Density, volume per atom and formation energy of crystals of space group Cm that contain tin

For 14 crystals of space group Cm that contain tin, we calculated the density, volume per atom and formation energy with PBEsol as implemented in GPAW 26.7.0. The mean atomic mass follows from the formula alone and does not come from the calculations.

| crystal | density (g/cm³) | volume per atom (Å³) | formation energy (eV/atom) | mean atomic mass (u) |
|---|---|---|---|---|
| Si11Sn | 2.806 | 21.091 | 0.06 | 36 |
| Si4GeSnC2 | 4.138 | 16.437 | 0.45 | 41 |
| Si6GeSn3C2 | 4.658 | 18.456 | 0.33 | 52 |
| Si4GeSn2C | 4.359 | 20.684 | 0.28 | 54 |
| Ge2SnS3 | 4.762 | 20.931 | -0.34 | 60 |
| Si7GeSn4 | 4.175 | 24.660 | 0.11 | 62 |
| Si2SnPbAs2P2 | 6.331 | 19.471 | 0.00 | 74 |
| SiGe6Sn4C | 5.531 | 23.785 | 0.23 | 79 |
| Ge2Sn | 5.481 | 26.657 | 0.04 | 88 |
| GaGeSn2 | 7.059 | 22.336 | 0.04 | 95 |
| Sn4Pb2TeSe2S3 | 6.684 | 26.311 | -0.44 | 106 |
| Ge2SnPb | 6.562 | 29.807 | 0.17 | 118 |
| GeSnSb4Te8 | 6.306 | 31.961 | -0.05 | 121 |
| GeSnPb3 | 7.585 | 35.595 | 0.23 | 163 |

GeSnPb3 shows the largest volume per atom, 35.595 Å³. At the other end, Si4GeSnC2 has the smallest volume per atom, 16.437 Å³. On the whole, the mean atomic mass and the volume per atom rise together, with a higher mean atomic mass mostly matching a larger volume per atom. Si2SnPbAs2P2 and Si11Sn run against this tendency. Si2SnPbAs2P2 has the higher mean atomic mass of the two (74 u against 36 u), yet its volume per atom is smaller (19.471 Å³ against 21.091 Å³). The same kind of deviation occurs for GaGeSn2 and Si7GeSn4. GaGeSn2 shows the higher mean atomic mass of the two, 95 u compared with 62 u. Its volume per atom is still smaller than that of Si7GeSn4, 22.336 Å³ compared with 24.660 Å³. The 7 crystals that contain silicon have a mean volume per atom of 20.655 Å³, compared with 27.657 Å³ for the others.